Point defects in crystals that contain gallium compared by substitution energy and maximum atomic spin moment

For 6 point defects in crystals that contain gallium we give the substitution energy and maximum atomic spin moment. All values were computed with PBEsol using Quantum ESPRESSO.

\begin{tabular}{lrrrr}
\hline
crystal & crystal structure & defect & substitution energy (eV) & max. spin moment of an atom (μB) \\
\hline
AlGaO3 & C2/m & Cd-doped, cell of 30 atoms & 7.19 & 0.1 \\
Ga5InN6 & R3 & Ni-doped, cell of 24 atoms & 3.35 & 1.6 \\
AlGaAsN & P3m1 & Fe-doped, cell of 32 atoms & 0.34 & 1.7 \\
GaCuSe2 & I-42d & Ni-doped, cell of 32 atoms & 0.60 & 0.6 \\
GaNO4 & I-4 & Sn-doped, cell of 24 atoms & 2.16 & 0.1 \\
AlGaCu2O4 & P-3m1 & Cd-doped, cell of 32 atoms & 3.89 & 0.1 \\
\hline
\end{tabular}

Of all the entries, Cd-doped AlGaO3 has the highest substitution energy, at 7.19 eV. The lowest is that of Fe-doped AlGaAsN, at 0.34 eV. On the whole, the maximum atomic spin moment is smaller where the substitution energy is higher. Compare Ni-doped Ga5InN6 with Ni-doped GaCuSe2: the substitution energy is 3.35 eV and 0.60 eV respectively, so Ni-doped Ga5InN6 has the higher substitution energy, yet its maximum atomic spin moment is larger (1.6 μB against 0.6 μB). All defects are taken as neutral, with energies referred to the pure elements for the atoms exchanged.